The table lists 12 films with (010) faces that contain oxygen with their band gap and ionisation energy. All values come from LDA calculations run in SIESTA 5.4.2. Before these calculations, the crystal structures had been relaxed. The method for that was PBEsol.

\begin{tabular}{lrrrr}
\hline
crystal & crystal structure & film & band gap (eV) & ionisation energy (eV) \\
\hline
HfZn2SnO6(010) & P2\_1/c & 10.7 Å & 1.8 & 6.37 \\
Ta2O5(010) & Pmmn & 13.0 Å & 0.7 & 5.79 \\
TiGeO4(010) & Cmmm & 9.6 Å & 0.6 & 7.63 \\
HfSnO4(010) & Cmmm & 10.2 Å & 1.1 & 7.19 \\
Na2SO4(010) & Fddd & 7.3 Å & 4.2 & 6.41 \\
SiGeO4(010) & Cmmm & 9.2 Å & 1.9 & 7.83 \\
HfO2(010) & P2\_1/c & 7.7 Å & 2.3 & 3.87 \\
ZrHfO4(010) & P2\_1/c & 7.3 Å & 3.5 & 7.62 \\
HfTiO4(010) & Pc & 9.9 Å & 3.0 & 7.48 \\
Li4TaAlO6(010) & Amm2 & 5.2 Å & 3.0 & 5.48 \\
NbVO5(010) & Cm & 3.7 Å & 2.2 & 7.02 \\
Mg5ZnO6(010) & Cmmm & 6.3 Å & 2.6 & 4.67 \\
\hline
\end{tabular}

SiGeO4(010) has the highest ionisation energy here, 7.83 eV. HfO2(010) has the lowest, 3.87 eV. Now compare the band gap with the ionisation energy. In this table there is no clear relation between them.